Table of formation energy, Young's modulus, effective hole mass and minimum optical phonon frequency for crystals of space group I-4m2

The following entries cover 10 crystals of space group I-4m2. Their formation energy, Young's modulus, effective hole mass and minimum optical phonon frequency are calculated values, obtained with PBE in Quantum ESPRESSO 7.5.

| crystal | formation energy (eV/atom) | Young's modulus (GPa) | hole mass (mₑ) | min. optical phonon at Γ (cm⁻¹) |
|---|---|---|---|---|
| Si4GeC5 | −0.13 | 413.03 | 0.5 | 182.59 |
| Si4SnC5 | 0.01 | 364.25 | 0.5 | 139.78 |
| ScTaO4 | −3.19 | 149.97 | 1.9 | 93.27 |
| Al3As2P | −0.53 | 106.00 | 0.3 | 92.39 |
| Si5Sn | 0.10 | 125.58 | 0.2 | 84.67 |
| Al2GaAs2P | −0.48 | 106.37 | 0.2 | 82.24 |
| AlGa2As2P | −0.41 | 107.42 | 0.2 | 80.91 |
| Al2GaSbAs2 | −0.31 | 88.25 | 0.1 | 67.25 |
| AlIn2As2P | −0.31 | 80.56 | 0.1 | 58.75 |
| Cd5Te2S3 | −0.54 | 40.69 | 0.2 | 27.68 |

Crystals with a higher minimum optical phonon frequency tend to have a higher Young's modulus as well, although the relation is not strict. The tendency does not hold for Al3As2P and AlGa2As2P. With a minimum optical phonon frequency of 92.39 cm⁻¹, Al3As2P exceeds AlGa2As2P (80.91 cm⁻¹), while its Young's modulus of 106.00 GPa is lower than the 107.42 GPa of AlGa2As2P. The Young's modulus is highest for Si4GeC5 and lowest for Cd5Te2S3, the two values being 413.03 GPa and 40.69 GPa. A mean Young's modulus of 300.95 GPa is found for the 3 crystals that contain silicon, and one of 97.04 GPa for the remainder.